We calculated the change in volume per atom, density of states near the Fermi level and distance to the site's neighbours of 11 point defects in crystals that contain carbon with PBE, using the unnamed code, and the results are listed below.

```
crystal      crystal structure                                             defect  change in volume (%)  DOS within 0.4 eV of the Fermi level (states/eV per atom)  mean distance to neighbours (Å)
Cr3C2                     Pnma                                            12.5% P                  4.57                                                       0.77                           2.2775
Ti3Al2Mo3C4               P3m1                                             25% Sn                  2.03                                                       0.47                           2.9998
WSiC2                   P6_3mc                         Nb-doped, cell of 32 atoms                  0.75                                                       0.39                           2.1305
NbSiC2                      Cm  25% Sb, +1.2% biaxial strain in the (11-20) plane                  2.93                                                       0.32                           2.1232
MoSiC2                    P3m1                                             25% Nb                  1.35                                                       0.32                           2.1176
HfTiCN                     R3m                         Na-doped, cell of 28 atoms                 −0.05                                                       0.23                           2.3502
Hf3TiC2N2                 P4mm                          S-doped, cell of 32 atoms                  2.85                                                       0.22                           2.4771
Zr3Ta2C5                  R-3m                         Na-doped, cell of 30 atoms                  0.19                                                       0.21                           2.4202
Ge3C                      C2/m                                           8.33% Sb                  4.45                                                       0.17                           2.2336
Si6GeC5                     Cm                         As-doped, cell of 36 atoms                  4.16                                                       0.16                           1.9804
SnGeSiC                     Pm                                            8.33% B                  0.54                                                       0.09                           2.1443
```

We do not see any clear link between distance to the site's neighbours and density of states near the Fermi level for these crystals. The 3 crystals that contain germanium have a mean density of states near the Fermi level of 0.14 states/eV per atom. For the others the mean is 0.37 states/eV per atom.